### Comparison of band gap and volume per atom across crystals that contain oxygen

Listed below are 11 crystals that contain oxygen with their band gap and volume per atom. All values were computed with PBE using CP2K.

\begin{tabular}{lrrr}
\hline
crystal & structure & band gap (eV) & volume per atom (Å³) \\
\hline
ZrHfO4 & C2 & 4.64 & 30.61 \\
Ti3GeO8 & Pm & 2.79 & 16.19 \\
RbAlSiO4 & P6\_3 & 4.55 & 15.65 \\
Sr2TaBiO6 & I4/m & 2.77 & 15.26 \\
Zr3Hf3N4O6 & Cm & 2.90 & 14.25 \\
AlPb2BiO6 & Fm-3m & 0.00 & 13.45 \\
InBO3 & R-3c & 2.46 & 11.02 \\
Lu2C2O7 & C2/m & 3.82 & 10.68 \\
La2ScAl3O9 & Cmmm & 2.13 & 10.64 \\
Mg2ZnO3 & P-3m1 & 2.64 & 10.03 \\
TcO2 & fluorite & 0.00 & 9.68 \\
\hline
\end{tabular}

The volume per atom and the band gap broadly increase together across the table. AlPb2BiO6 and Mg2ZnO3 depart from this. AlPb2BiO6 has the larger volume per atom (13.45 Å³ against 10.03 Å³), yet its band gap is smaller (0.00 eV against 2.64 eV).